Below are calculated values of minimum optical phonon frequency and longitudinal speed of sound for 12 crystals of space group P4/mmm that contain gold. All calculations used PET-OMat-S in UPET.

| crystal | min. optical phonon at Γ (cm⁻¹) | longitudinal speed of sound (km/s) |
|---|---|---|
| AlNi6Au | 111.0 | 5.3 |
| Mn2NiAu | 92.8 | 4.5 |
| Co2AuSn | 86.7 | 4.3 |
| VZn2Au | 64.2 | 4.1 |
| Ni2AuSn | 64.2 | 4.1 |
| In4CuAu | 60.9 | 3.1 |
| InCu2Au | 59.7 | 3.6 |
| K2FeAuH6 | 51.8 | 3.9 |
| Zn2AuRe | 44.0 | 3.7 |
| BaGa4Au3 | 43.9 | 3.0 |
| Cu2AuSn | 38.9 | 3.4 |
| InCuAu2 | 32.5 | 3.1 |

Sorting by minimum optical phonon frequency shows a tendency: a higher minimum optical phonon frequency is usually paired with a higher longitudinal speed of sound. The tendency does not hold for In4CuAu and Zn2AuRe. Although In4CuAu has the higher minimum optical phonon frequency, 60.9 cm⁻¹ against 44.0 cm⁻¹, its longitudinal speed of sound of 3.1 km/s is lower than the 3.7 km/s of Zn2AuRe. Mean minimum optical phonon frequency: 89.3 cm⁻¹ for the 3 crystals that contain nickel, 53.6 cm⁻¹ for the rest.